**Table of bulk modulus, elastic constant C13, longitudinal speed of sound and elastic constant C44 for crystals that contain silicon**

This table collects calculated bulk modulus, elastic constant C13, longitudinal speed of sound and elastic constant C44 for 15 crystals that contain silicon. All values come from MACE-MPA-0 calculations carried out in MACE.

\begin{tabular}{lrrrr}
\hline
crystal & bulk modulus (GPa) & C13 (GPa) & longitudinal speed of sound (km/s) & C44 (GPa) \\
\hline
SiO2 (I-42d) & 24.88 & 14.05 & 5.558 & 21 \\
SrSi2 (CdI2 type) & 65.36 & 45.35 & 5.759 & 48 \\
Si5Ge4C (R3m) & 79.03 & 45.16 & 5.864 & 35 \\
GdScSi4 (I-4m2) & 85.42 & 73.87 & 4.873 & 11 \\
VCo2Si6 (P-3m1) & 133.79 & 91.43 & 6.895 & 87 \\
Mg2SiSnN4 (I-4) & 139.80 & 117.15 & 7.585 & 114 \\
TiNbSiC (R3m) & 162.94 & 109.15 & 6.793 & 64 \\
Ti3Co3Si2Ge (P-62m) & 181.76 & 158.07 & 6.738 & 116 \\
Ni3IrSi4 (R3) & 195.14 & 154.78 & 5.742 & 63 \\
NiRu2SiGe2 (P3m1) & 201.47 & 176.29 & 4.863 & 12 \\
Nb6AlSiC4 (P-6m2) & 219.95 & 165.77 & 7.280 & 131 \\
WSiGe (P4mm) & 223.93 & 118.12 & 6.275 & 149 \\
TaVWSi6 (I4mm) & 225.84 & 120.07 & 7.219 & 148 \\
NbWSi4 (I4\_1/amd) & 249.37 & 134.80 & 7.776 & 163 \\
SiO2 (rutile) & 281.15 & 193.09 & 11.598 & 227 \\
\hline
\end{tabular}

The bulk modulus ranges from 24.88 GPa for SiO2 (I-42d) to 281.15 GPa for SiO2 (rutile). Crystals with a higher elastic constant C13 tend to have a higher bulk modulus as well, although the relation is not strict. The tendency does not hold for Ti3Co3Si2Ge and WSiGe. With an elastic constant C13 of 158.07 GPa, Ti3Co3Si2Ge exceeds WSiGe (118.12 GPa), while its bulk modulus of 181.76 GPa is lower than the 223.93 GPa of WSiGe. The 3 crystals that contain tungsten have a mean bulk modulus of 233.05 GPa, against 147.56 GPa for the others.